**Calculated effective electron mass and Poisson's ratio of crystals that contain indium**

Collected here are the effective electron mass and Poisson's ratio of 15 crystals that contain indium. None of the values is taken from experiment, since each was obtained in an r2SCAN calculation with VASP 6.6.1.

| crystal | structure | electron mass (mₑ) | Poisson's ratio |
|---|---|---|---|
| AlIn3O4 | Amm2 | 0.22 | 0.367 |
| ScInN2 | Pmc2_1 | 0.35 | 0.349 |
| ScInN2 | Pmn2_1 | 0.35 | 0.346 |
| ScInN2 | Pmm2 | 0.27 | 0.344 |
| Nb2GaInO8 | P2 | 1.39 | 0.341 |
| GaIn2N3 | P3m1 | 0.05 | 0.313 |
| AlIn3N4 | Pm | 0.11 | 0.305 |
| InAlN2 | Pmc2_1 | 0.20 | 0.287 |
| AlIn3Sb2P2 | Amm2 | 0.06 | 0.280 |
| AlInO3 | R3c | 0.31 | 0.259 |
| Ga2InP3 | P3m1 | 0.11 | 0.253 |
| AlIn2N3 | Immm | 0.16 | 0.249 |
| Sc4AlInN6 | C2/m | 0.43 | 0.223 |
| InS | Pnnm | 0.37 | 0.220 |
| Sc4InN5 | Immm | 0.34 | 0.217 |

Sorting the crystals by effective electron mass does not bring their Poisson's ratio into any recognizable order. Within the table, AlIn3O4 has the highest Poisson's ratio, at 0.367, while Sc4InN5 has the lowest, at 0.217.